### Results for crystals that contain gallium: formation energy, Fermi velocity and volume per atom

In the table below are the formation energy, Fermi velocity and volume per atom of 6 crystals that contain gallium. These values were not taken from elsewhere but calculated by us with WC in Quantum ESPRESSO.

| crystal | structure | formation energy (eV/atom) | mean Fermi velocity (×10⁵ m/s) | volume per atom (Å³) |
|---|---|---|---|---|
| NbGa3 | I4/mmm | -0.3512 | 3.5 | 15.5 |
| KGaHg2 | F-43m | -0.0164 | 8.7 | 24.7 |
| GaAs | rock salt | -0.0423 | 9.5 | 18.8 |
| Ga2Au | antifluorite | -0.2444 | 11.2 | 18.9 |
| GaSb | rock salt | 0.0244 | 11.7 | 23.2 |
| ZnGa2 | fluorite | 0.0234 | 13.2 | 17.8 |

- As the Fermi velocity becomes higher, the formation energy generally becomes higher as well, though a few crystals may depart from this pattern.
- The comparison between Ga2Au and KGaHg2 runs the other way. Although the Fermi velocity of Ga2Au is higher, at 11.2 ×10⁵ m/s against 8.7 ×10⁵ m/s, its formation energy is lower, at -0.2444 eV/atom against -0.0164 eV/atom.
- The highest formation energy in the table belongs to GaSb (0.0244 eV/atom), and the lowest to NbGa3 (-0.3512 eV/atom).